### Calculated band gaps for crystals of space group P1

This file holds band gaps for 12 crystals of space group P1. The values come from LDA calculations run in GPAW. Structure relaxation was done with r2SCAN prior to the calculations listed here. Mean atomic mass comes from the chemical formula, not from the calculations.

| crystal | band gap (eV) | mean atomic mass (u) |
|---|---|---|
| Zr3HfO8 | 3.8 | 48.3 |
| Si6Ge3Sn3N16 | 2.6 | 34.5 |
| NaLiY2S4 | 1.3 | 42.0 |
| MgZnCdO3 | 1.0 | 41.7 |
| Zn2CdHg2PbS6 | 0.8 | 87.0 |
| Mg3ZnCd4O8 | 0.7 | 44.7 |
| MgZn3Cd4O8 | 0.2 | 49.9 |
| Be2SiSnSb2As2 | 0.2 | 69.8 |
| TaNb2W3 | 0.0 | 153.0 |
| Si3Ge2Sn2PbC4 | 0.0 | 60.2 |
| Nb2AsP | 0.0 | 72.9 |
| CdHg4Te4Se | 0.0 | 150.4 |

In most cases, the band gap is smaller where the mean atomic mass is higher. This is a tendency, not a rule. One exception is Zr3HfO8. It has a higher mean atomic mass than MgZnCdO3 (48.3 u against 41.7 u), but its band gap is larger (3.8 eV against 1.0 eV). Likewise, Zn2CdHg2PbS6 has a higher mean atomic mass than Si3Ge2Sn2PbC4, 87.0 u against 60.2 u, but a larger band gap, 0.8 eV against 0.0 eV.